Table 1 lists the band gap and mean nearest-neighbour distance of 14 crystals that contain aluminium, calculated at the HSE06 level with the unnamed code. From the formula alone, the mean atomic mass is fixed, so it is not a computed result.

| crystal | band gap (eV) | mean atomic mass (u) | mean nearest-neighbour distance (Å) |
|---|---|---|---|
| Al2Ge3 (Fmmm) | 0.000 | 54.37 | 2.75 |
| TiNbAl12W2 (Pmmm) | 0.000 | 52.01 | 2.68 |
| AlAs (rock salt) | 0.000 | 50.95 | 2.63 |
| AlCuPd2 (I4/mmm) | 0.000 | 75.84 | 2.62 |
| AlAs (NiAs type) | 0.000 | 50.95 | 2.62 |
| Al6SbAsP4 (C222) | 1.804 | 40.21 | 2.41 |
| AlBAs2 (P3m1) | 0.720 | 46.91 | 2.21 |
| Sc2AlN3 (I4/mmm) | 1.308 | 26.49 | 2.08 |
| ScAl3C3 (P6_3/mmc) | 0.749 | 23.13 | 2.06 |
| Y2ScAlO6 (C2/m) | 5.891 | 34.57 | 1.98 |
| ZrAl2PbO6 (R32) | 3.309 | 44.84 | 1.97 |
| ScAlIn2O6 (C2/m) | 3.244 | 39.76 | 1.96 |
| CaZrAl2O6 (R32) | 5.341 | 28.13 | 1.93 |
| ScAlGa2O6 (C2/m) | 3.610 | 30.74 | 1.85 |

A larger mean nearest-neighbour distance mostly goes together with a smaller band gap. Exceptions do occur. Al6SbAsP4 has a larger mean nearest-neighbour distance than ScAl3C3 (2.41 Å against 2.06 Å), yet its band gap is larger (1.804 eV against 0.749 eV). Likewise, Y2ScAlO6 shows a larger mean nearest-neighbour distance than ScAlIn2O6 (1.98 Å and 1.96 Å, respectively) but a band gap that is larger (5.891 eV against 3.244 eV). For Y2ScAlO6 and ScAlIn2O6, the mean nearest-neighbour distance is nearly identical (1.98 Å, 1.96 Å), while the band gap differs clearly (5.891 eV, 3.244 eV).